**Densities of states near the Fermi level of crystals of space group Pmmm, calculated**

Calculated values of densities of states near the Fermi level follow for 9 crystals of space group Pmmm. Method: LDA. Program: FLEUR. The input structures had already been relaxed using r2SCAN. Mean atomic mass is included for reference. It is derived from the formula alone.

| crystal | mean atomic mass (u) | DOS within 0.2 eV of the Fermi level (states/eV per atom) |
|---|---|---|
| HfTi2TaSi4 | 70.94 | 0.60 |
| Ta3As5 | 114.68 | 0.54 |
| Nb2AlCu | 69.09 | 0.66 |
| Ti3Al5 | 34.81 | 0.60 |
| Hg3SnTe2Se2 | 141.70 | 0.33 |
| CuAgAuSn | 121.77 | 0.31 |
| NiCuPdSn | 86.84 | 0.45 |
| TiPtSi2 | 74.78 | 0.56 |
| NiCuPdSb | 87.60 | 0.71 |

In most cases, a higher density of states near the Fermi level goes with a lower mean atomic mass. The trend fails for NiCuPdSb and HfTi2TaSi4. Of the two, NiCuPdSb has the higher density of states near the Fermi level, at 0.71 states/eV per atom against 0.60 states/eV per atom. Yet its mean atomic mass of 87.60 u is higher than the 70.94 u of HfTi2TaSi4. The 3 crystals that contain tin have a mean density of states near the Fermi level of 0.36 states/eV per atom. The others average 0.61 states/eV per atom.